Calculated with PBE in GPAW, the minimum direct gaps of 7 crystals with the wurtzite structure are collected in the table below. Structures used here had been relaxed beforehand with LDA. The column for mean atomic mass follows from each formula and is not an output of the calculations.

```
crystal  mean atomic mass (u)  minimum direct gap (eV)
GaSb                    95.74                     0.22
CdTe                   120.00                     0.89
AlSb                    74.37                     1.10
GaN                     41.87                     2.14
AlP                     28.98                     2.51
AlN                     20.49                     4.30
BN                      12.41                     8.43
```

Crystals with a higher mean atomic mass mostly have a smaller minimum direct gap, though not in every case. Compare CdTe with GaSb. The mean atomic mass of CdTe is higher (120.00 u against 95.74 u), yet its minimum direct gap (0.89 eV) is larger than that of GaSb (0.22 eV). At the top of the minimum direct gap range sits BN with 8.43 eV. At the bottom is GaSb with 0.22 eV. Averaged over the 3 crystals that contain nitrogen, the minimum direct gap is 4.96 eV, against 1.18 eV for the rest.